The table lists the change in volume per atom, distance to the site's neighbours and substitution energy of 9 lead-doped crystals that contain phosphorus. All values were calculated with PET-MAD-S 1.6 in UPET.

| crystal | crystal structure | defect | change in volume (%) | mean distance to neighbours (Å) | substitution energy (eV) |
|---|---|---|---|---|---|
| CaCuP | P6_3/mmc | Pb-doped, cell of 24 atoms | 5.75 | 2.641 | 2.5 |
| AlGa5As2P4 | P3m1 | Pb-doped, cell of 36 atoms | 2.19 | 2.655 | 1.6 |
| Al4Ga2AsP5 | Cm | Pb-doped, cell of 36 atoms | 1.97 | 2.607 | 2.2 |
| AlInAsP | Pm | Pb-doped, cell of 24 atoms | 1.24 | 2.657 | 1.3 |
| In2SbP | R3m | Pb-doped, cell of 28 atoms | 1.07 | 2.805 | 1.0 |
| In5As3P2 | Imm2 | Pb-doped, cell of 30 atoms | 1.06 | 2.698 | 1.2 |
| Ga2In2AsP3 | R3m | Pb-doped, cell of 32 atoms | 1.01 | 2.610 | 1.5 |
| Al2InP3 | P3m1 | Pb-doped, −2.4% biaxial strain in the (0001) plane, cell of 24 atoms | 0.85 | 2.581 | 1.6 |
| In2AsP | R3m | Pb-doped, +3% biaxial strain in the (0001) plane, cell of 28 atoms | 0.55 | 2.725 | 1.0 |

Where the substitution energy is higher, the distance to the site's neighbours is usually smaller. Compare Pb-doped CaCuP and Pb-doped Al2InP3. The substitution energy is 2.5 eV for Pb-doped CaCuP and 1.6 eV for Pb-doped Al2InP3. The distance to the site's neighbours of Pb-doped CaCuP, 2.641 Å, is nevertheless larger than that of Pb-doped Al2InP3, 2.581 Å. Averaged over the 6 crystals that contain indium, the substitution energy is 1.3 eV. The other crystals average 2.1 eV. Defect energies are given for neutral defects, with atoms exchanged with the pure elements.